### Sheets that contain indium: calculated band gap and energy above the bulk

For 12 sheets that contain indium I calculated the band gap and energy above the bulk with rev-vdW-DF2, using Quantum ESPRESSO. The results are in the table.

```
crystal	form	band gap (eV)	energy above the bulk (J/m²)
TaInPI	2 layers	0.00	0.342
VInGeC	2 layers	0.00	0.549
GaInTeSe	3 layers	0.44	0.373
In6TeSe2S3	2 layers	0.99	0.258
Ga2InSe3	2 layers	1.03	0.263
InSe	3 layers	1.24	0.420
In2IBr	3 layers	1.27	0.340
GaIn5Se4S2	single layer	1.44	0.254
In2BrCl	2 layers	1.47	0.311
InI	2 layers	1.77	0.345
AlIn2Se3	single layer	1.85	0.248
InB2N3	3 layers	2.08	0.433
```

There was no clear trend between the energy above the bulk and the band gap in this set. With almost equal energy above the bulk, 0.342 J/m² for TaInPI and 0.340 J/m² for In2IBr, the two still differed clearly in band gap, 0.00 eV against 1.27 eV.